Using CP2K 2026.2 at the LDA level, the maximum atomic spin moments were computed for 8 crystals of space group C2/m, and the table below reports them. A prior relaxation with PBEsol provided the crystal structures on which these calculations are based. The mean atomic mass is not a calculated result. It follows directly from the chemical formula.

```
crystal      mean atomic mass (u)  max. spin moment of an atom (μB)
Co3Ni                          59                             1.672
Fe3Ni2                         57                             2.641
MnCrB8                         19                             0.535
Fe2Co4Ni                       58                             2.628
CrP4H12ICl2                    19                             2.981
Mn2Fe3                         55                             2.267
Fe2Ni5                         58                             2.735
TiV2Cr2N5                      32                             0.000
```

Looking at the maximum atomic spin moment column, CrP4H12ICl2 stands at the top with 2.981 μB, whereas TiV2Cr2N5, at 0.000 μB, has the smallest maximum atomic spin moment of the table. Within this set of crystals, the mean atomic mass does not depend on the maximum atomic spin moment in any evident manner. If the crystals that contain iron are taken separately, their 4 values of maximum atomic spin moment average 2.568 μB, whereas the others average 1.297 μB.